For 10 crystals that contain tellurium, the table gives the density and volume per atom as calculated with BLYP in VASP. The mean atomic mass is not a calculated result but follows from the formula.

```
crystal    structure  density (g/cm³)  volume per atom (Å³)  mean atomic mass (u)
LaTe       rock salt              6.1                  36.5                133.25
TaTe       CsCl type             12.0                  21.3                154.27
TiTe       rock salt              6.0                  24.2                 87.73
BiTe       rock salt              7.5                  37.4                168.29
NdTe     zinc blende              4.4                  51.6                135.92
MgTe        wurtzite              3.5                  35.8                 75.95
SrTe       rock salt              4.5                  39.9                107.61
SnTe     zinc blende              4.1                  50.3                123.16
NbTe         WC type              7.9                  23.3                110.25
CdTe     zinc blende              5.1                  38.9                120.00
```

Crystals with a higher density mostly have a smaller volume per atom. Not all crystals follow this. SrTe has a higher density than MgTe (4.5 g/cm³ against 3.5 g/cm³) but a larger volume per atom (39.9 Å³ against 35.8 Å³). SrTe is denser than MgTe despite its larger volume per atom, because its atoms are heavier on average (107.61 u against 75.95 u). The largest volume per atom belongs to NdTe at 51.6 Å³, the smallest volume per atom to TaTe at 21.3 Å³. With 6.1 g/cm³ and 6.0 g/cm³, LaTe and TiTe are close in density, while their volume per atom is clearly apart (36.5 Å³ and 24.2 Å³).